A table of crystals that contain platinum and their mean nearest-neighbour distance and density

We calculated the mean nearest-neighbour distance and density of 13 crystals that contain platinum. The method was GAM, and the program was VASP 6.6.1. The results fill the table below. Unlike the other values, the mean atomic mass is fixed by the formula alone.

```json
[
  {"crystal": "SrPtAs", "structure": "P6_3/mmc", "mean atomic mass (u)": 119.2, "mean nearest-neighbour distance (Å)": 2.8047, "density (g/cm³)": 7.91},
  {"crystal": "TaPt2", "structure": "I4/mmm", "mean atomic mass (u)": 190.4, "mean nearest-neighbour distance (Å)": 2.7654, "density (g/cm³)": 19.26},
  {"crystal": "TiPt", "structure": "CsCl type", "mean atomic mass (u)": 121.5, "mean nearest-neighbour distance (Å)": 2.7567, "density (g/cm³)": 12.51},
  {"crystal": "Pt2Mo", "structure": "I4/mmm", "mean atomic mass (u)": 162.0, "mean nearest-neighbour distance (Å)": 2.7446, "density (g/cm³)": 17.11},
  {"crystal": "Pt2W", "structure": "I4/mmm", "mean atomic mass (u)": 191.3, "mean nearest-neighbour distance (Å)": 2.7412, "density (g/cm³)": 20.30},
  {"crystal": "VPt", "structure": "CsCl type", "mean atomic mass (u)": 123.0, "mean nearest-neighbour distance (Å)": 2.7254, "density (g/cm³)": 13.11},
  {"crystal": "TiPtSn", "structure": "half-Heusler", "mean atomic mass (u)": 120.6, "mean nearest-neighbour distance (Å)": 2.7160, "density (g/cm³)": 9.73},
  {"crystal": "AlCuPt2", "structure": "I4/mmm", "mean atomic mass (u)": 120.2, "mean nearest-neighbour distance (Å)": 2.6579, "density (g/cm³)": 14.04},
  {"crystal": "TiPtGe", "structure": "half-Heusler", "mean atomic mass (u)": 105.2, "mean nearest-neighbour distance (Å)": 2.6023, "density (g/cm³)": 9.66},
  {"crystal": "TiPtSi", "structure": "half-Heusler", "mean atomic mass (u)": 90.3, "mean nearest-neighbour distance (Å)": 2.5380, "density (g/cm³)": 8.94},
  {"crystal": "Al3Ni2Pt", "structure": "P4/mmm", "mean atomic mass (u)": 65.6, "mean nearest-neighbour distance (Å)": 2.5340, "density (g/cm³)": 8.41},
  {"crystal": "PdPt3Si8", "structure": "C2/m", "mean atomic mass (u)": 76.4, "mean nearest-neighbour distance (Å)": 2.3578, "density (g/cm³)": 8.24},
  {"crystal": "PtSi2", "structure": "Pnnm", "mean atomic mass (u)": 83.8, "mean nearest-neighbour distance (Å)": 2.3575, "density (g/cm³)": 8.99}
]
```

SrPtAs has the largest mean nearest-neighbour distance in the table, at 2.8047 Å. PtSi2 has the smallest, at 2.3575 Å. As a rule, the mean nearest-neighbour distance goes up with the mean atomic mass. It is a tendency, not a law. Pt2W and SrPtAs go against the trend. The mean atomic mass is 191.3 u for Pt2W and 119.2 u for SrPtAs. But the mean nearest-neighbour distance is 2.7412 Å for Pt2W and 2.8047 Å for SrPtAs, so it is smaller for Pt2W. Look at TiPtSi 2.5380 Å, TiPtGe 2.6023 Å, TiPtSn 2.7160 Å. Only one element changes, down a single group, and the mean nearest-neighbour distance goes up every time.